**Table of density, density of states near the Fermi level and volume per atom for crystals of space group P-3m1**

Using the unnamed code with PBE, we computed the density, density of states near the Fermi level and volume per atom of 11 crystals of space group P-3m1. The results are listed in the table. The mean atomic mass in the table was not a result of the calculations but followed directly from the formula of each crystal. Because PBE tends to give slightly larger volumes than measured, the densities were probably slightly too low. The calculations did not establish whether all of the crystals can be synthesised, and some of them are known only on paper.

| crystal | density (g/cm³) | DOS within 0.2 eV of the Fermi level (states/eV per atom) | mean atomic mass (u) | volume per atom (Å³) |
|---|---|---|---|---|
| CoPtTe2 | 10.60 | 0.76 | 127.3 | 19.9 |
| CuAuPd2Sn2 | 11.12 | 0.29 | 118.5 | 17.7 |
| AlIn2Sb3 | 6.30 | 0.63 | 103.7 | 27.3 |
| Ni2CuAuSn2 | 10.78 | 0.33 | 102.6 | 15.8 |
| NbMnP2 | 6.03 | 0.57 | 52.4 | 14.4 |
| Ge2C | 5.50 | 0.21 | 52.4 | 15.8 |
| NbSn2O6 | 6.96 | 0.33 | 47.4 | 11.3 |
| LiAuB2C2 | 6.01 | 0.25 | 41.6 | 11.5 |
| TiMnP2 | 4.74 | 0.71 | 41.2 | 14.4 |
| Co2NiSi6 | 4.92 | 0.24 | 38.3 | 12.9 |
| ZrTi2C3 | 5.54 | 0.15 | 37.2 | 11.1 |

The volume per atom ranged from 11.1 Å³ for ZrTi2C3 to 27.3 Å³ for AlIn2Sb3. When the crystals were compared, those with a larger volume per atom mostly also had a higher mean atomic mass. TiMnP2 and NbSn2O6 went against this. With 14.4 Å³, TiMnP2 had a larger volume per atom than NbSn2O6, which had 11.3 Å³. Even so, the mean atomic mass of TiMnP2, 41.2 u, was lower than that of NbSn2O6, 47.4 u.